## Results for films that contain manganese: maximum atomic spin moment, ionisation energy and electron affinity

Calculated maximum atomic spin moment, ionisation energy and electron affinity for 14 films that contain manganese are tabulated here. Method: PBE, program: Quantum ESPRESSO.

```json
[
  {"crystal": "KMnS2(001)", "crystal structure": "C2/c", "film": "4.9 Å", "max. spin moment of an atom (μB)": 3.4, "ionisation energy (eV)": 3.86, "electron affinity (eV)": 2.91},
  {"crystal": "Na2MnCl4(010)", "crystal structure": "Pbam", "film": "6.0 Å", "max. spin moment of an atom (μB)": 4.3, "ionisation energy (eV)": 5.41, "electron affinity (eV)": 3.32},
  {"crystal": "BaMnO3(11-20)", "crystal structure": "P6_3/mmc", "film": "5.8 Å", "max. spin moment of an atom (μB)": 2.4, "ionisation energy (eV)": 4.14, "electron affinity (eV)": 3.71},
  {"crystal": "MnCdS2(100)", "crystal structure": "Pmn2_1", "film": "4.1 Å", "max. spin moment of an atom (μB)": 4.1, "ionisation energy (eV)": 5.10, "electron affinity (eV)": 4.07},
  {"crystal": "MnCdSe2(11-20)", "crystal structure": "R3m", "film": "8.6 Å", "max. spin moment of an atom (μB)": 4.2, "ionisation energy (eV)": 4.87, "electron affinity (eV)": 4.35},
  {"crystal": "Mn2TeS(11-20)", "crystal structure": "R3m", "film": "4.2 Å", "max. spin moment of an atom (μB)": 4.1, "ionisation energy (eV)": 4.50, "electron affinity (eV)": 4.39},
  {"crystal": "Sr3Mn2O5(001)", "crystal structure": "–", "film": "13 Å, Mn at the surface", "max. spin moment of an atom (μB)": 4.1, "ionisation energy (eV)": 5.04, "electron affinity (eV)": 4.43},
  {"crystal": "LiMnAsO4(100)", "crystal structure": "I-4", "film": "12.4 Å", "max. spin moment of an atom (μB)": 3.9, "ionisation energy (eV)": 6.09, "electron affinity (eV)": 4.55},
  {"crystal": "MnCdTe2(11-20)", "crystal structure": "P-3m1", "film": "4.2 Å", "max. spin moment of an atom (μB)": 4.4, "ionisation energy (eV)": 5.16, "electron affinity (eV)": 4.71},
  {"crystal": "V2Mn2O7(110)", "crystal structure": "C2/m", "film": "5.1 Å", "max. spin moment of an atom (μB)": 3.9, "ionisation energy (eV)": 6.01, "electron affinity (eV)": 4.87},
  {"crystal": "CaMnO3(100)", "crystal structure": "Pnma", "film": "10.7 Å", "max. spin moment of an atom (μB)": 2.3, "ionisation energy (eV)": 5.48, "electron affinity (eV)": 5.13},
  {"crystal": "NbMnO4(100)", "crystal structure": "I-4m2", "film": "7.9 Å", "max. spin moment of an atom (μB)": 3.1, "ionisation energy (eV)": 5.73, "electron affinity (eV)": 5.67},
  {"crystal": "VMnO4(001)", "crystal structure": "P2_1/c", "film": "7.3 Å", "max. spin moment of an atom (μB)": 3.1, "ionisation energy (eV)": 6.09, "electron affinity (eV)": 5.83},
  {"crystal": "MnPBr(100)", "crystal structure": "Pca2_1", "film": "11.7 Å", "max. spin moment of an atom (μB)": 3.6, "ionisation energy (eV)": 6.03, "electron affinity (eV)": 5.94}
]
```

Where the ionisation energy is higher, the electron affinity is larger in most cases. Na2MnCl4(010) and Mn2TeS(11-20) run against this: Na2MnCl4(010) has the higher ionisation energy (5.41 eV against 4.50 eV), yet its electron affinity is smaller, 3.32 eV against 4.39 eV. The electron affinity spans 2.91 eV (KMnS2(001)) to 5.94 eV (MnPBr(100)).